# Calculated minimum direct gaps for crystals of space group P3m1

Calculations with rev-vdW-DF2 in VASP 6.6.1 provide the minimum direct gaps of the 6 crystals of space group P3m1 compiled below. The crystal structures had been relaxed beforehand with PBE. The mean atomic mass is not a result of the calculations but follows directly from the chemical formula. Not all of these crystals are necessarily accessible. Calculations of this kind do not decide the question, and some crystals exist only on paper.

| crystal | minimum direct gap (eV) | mean atomic mass (u) |
|---|---|---|
| ZnCd2Te3 | 0.438 | 112.2 |
| Cd3SeS2 | 0.526 | 80.1 |
| AlIn2AsP2 | 0.709 | 65.6 |
| LaLuY2O6 | 4.129 | 58.8 |
| Al3B3PN5 | 1.118 | 17.9 |
| SiC3 | 2.977 | 16.0 |

In most cases, the mean atomic mass is lower where the minimum direct gap is larger. The tendency does not hold for LaLuY2O6 relative to Al3B3PN5: with 4.129 eV against 1.118 eV, LaLuY2O6 has the larger minimum direct gap, but its mean atomic mass of 58.8 u is higher than that of Al3B3PN5, 17.9 u. Among the entries, the largest minimum direct gap belongs to LaLuY2O6, at 4.129 eV, and the smallest to ZnCd2Te3, at 0.438 eV.